# Calculated densities of states near the Fermi level for crystals of two elements

For 12 crystals of two elements, the densities of states near the Fermi level were calculated at the PBEsol level using Elk. The results are collected in the following table. The geometries used here come from an earlier relaxation with PBE. The mean atomic mass column is derived from the formula of each crystal, not calculated.

| crystal | structure | DOS within 0.2 eV of the Fermi level (states/eV per atom) | mean atomic mass (u) |
|---|---|---|---|
| LaTe | rock salt | 0.7 | 133.3 |
| HfPd5 | F-43m | 0.7 | 118.4 |
| Ag3Sn | Pmmn | 0.3 | 110.6 |
| CuSn | P4/mmm | 0.4 | 91.1 |
| NaAg | Fd-3m | 0.3 | 65.4 |
| RuSi | CsCl type | 0.1 | 64.6 |
| MoP | WC type | 0.4 | 63.5 |
| MoSi | Cmmm | 0.8 | 62.0 |
| V3Ge | Pm-3n | 1.5 | 56.4 |
| YAl2 | cubic Laves | 0.6 | 47.6 |
| NiSi | P6_3/mmc | 0.5 | 43.4 |
| ScN | rock salt | 0.0 | 29.5 |

The density of states near the Fermi level and the mean atomic mass show no clear relation in this table. The highest density of states near the Fermi level in the table belongs to V3Ge, with 1.5 states/eV per atom. The lowest belongs to ScN, with 0.0 states/eV per atom.